# Computed bulk modulus, Young's modulus and minimum direct gap across crystals that contain nitrogen

Calculated with PBEsol in VASP, the bulk modulus, Young's modulus and minimum direct gap of 9 crystals that contain nitrogen are collected in the table below.

```
crystal     structure  bulk modulus (GPa)  Young's modulus (GPa)  minimum direct gap (eV)
CaMgC2N4         C2/m               87.04                     61                    4.187
Al3As2N         I-4m2               94.98                    120                    0.225
Sc3AlN4         P-43m              158.24                    133                    2.455
Si2N2O           Imm2              114.79                    208                    4.749
YScGaN3          P3m1              194.87                    212                    1.717
Y2AlN3           Immm              179.60                    257                    1.057
Ga3AlN4            Cm              192.29                    278                    2.393
ScAl2In3N6       C2/m              208.72                    310                    2.224
Al2GaB3N6        P31m              250.46                    358                    3.966
```

At 4.749 eV, the minimum direct gap of Si2N2O is the largest in the set, and at 0.225 eV, that of Al3As2N is the smallest. Across the table, the minimum direct gap says little about the bulk modulus. Split by whether they contain aluminium, the crystals differ in mean minimum direct gap: 2.053 eV for those 6, 3.551 eV for the others.